Calculations with PET-MAD-S 1.6 in UPET 0.3.1 supply the Young's modulus and minimum optical phonon frequency of 8 crystals of space group P4/mmm, and the table collects the results.

```
crystal     Young's modulus (GPa)  min. optical phonon at Γ (cm⁻¹)
Ba2VInO6                      222                             -455
ReMoO6                        305                             -131
Ba3ZnP2S                       43                               37
K2IBr                          33                               41
TiAgRu2                       146                              114
ZrHfCN                        383                              165
La2MgTlAg4                     19                              -32
ReWS6                         107                             -126
```

Of all the crystals in the table, ZrHfCN has the highest Young's modulus, at 383 GPa, whereas La2MgTlAg4 has the lowest Young's modulus, at 19 GPa. Comparing the Young's modulus with the minimum optical phonon frequency across the table, we find no consistent pattern connecting them. By convention, imaginary phonon frequencies are written in the table as negative numbers, and a structure that has them is not stable in the form shown.